# Crystals of space group P3m1: Debye temperature and shear modulus

The table below lists the Debye temperature and shear modulus of 11 crystals of space group P3m1, all calculated with PET-OMat-S in UPET.

| crystal | elastic Debye temperature (K) | shear modulus (GPa) |
|---|---|---|
| NbMo2CN2 | 711.94 | 189.45 |
| ZrTi2CN2 | 772.06 | 155.79 |
| NiCu2Ir | 355.63 | 76.78 |
| HfCrC | 353.41 | 64.22 |
| AlGa5As6 | 326.62 | 38.91 |
| VMnSbAs | 292.98 | 37.45 |
| TaVN2 | 289.09 | 34.34 |
| In3NiAg | 215.83 | 25.86 |
| Zn2Hg2SeS3 | 217.37 | 21.51 |
| Cd3HgTe2Se2 | 159.44 | 13.99 |
| GaAuBi2 | 66.13 | 3.34 |

Of all the crystals listed, ZrTi2CN2 has the highest Debye temperature, 772.06 K, while GaAuBi2 has the lowest, 66.13 K. Comparing the columns, crystals with a higher shear modulus mostly have a higher Debye temperature as well. Compare NbMo2CN2 and ZrTi2CN2. NbMo2CN2 has the higher shear modulus, 189.45 GPa against 155.79 GPa. But its Debye temperature, 711.94 K, is lower than the 772.06 K of ZrTi2CN2.